The table lists the volume per atom and density of 10 crystals with the zinc-blende structure. All values were calculated with PBE in VASP.

| crystal | volume per atom (Å³) | density (g/cm³) |
|---|---|---|
| TiSi | 24.2 | 2.6 |
| TiC | 13.2 | 3.8 |
| TiGe | 24.9 | 4.0 |
| NiSi | 17.1 | 4.2 |
| CoSn | 23.5 | 6.3 |
| AlHg | 28.8 | 6.6 |
| GdO | 19.6 | 7.3 |
| MoBi | 31.5 | 8.0 |
| PtSe | 23.1 | 9.8 |
| IrO | 13.6 | 12.7 |

Knowing the density of a crystal here says little about its volume per atom. Density is the mean atomic mass divided by the volume per atom. With mass in u and volume in Å³, multiply by 1.6605 to get g/cm³. IrO has the highest density in the table, at 12.7 g/cm³. TiSi has the lowest, at 2.6 g/cm³.

Volumes from PBE tend to be slightly larger than measured ones. As a result, the densities come out slightly too low.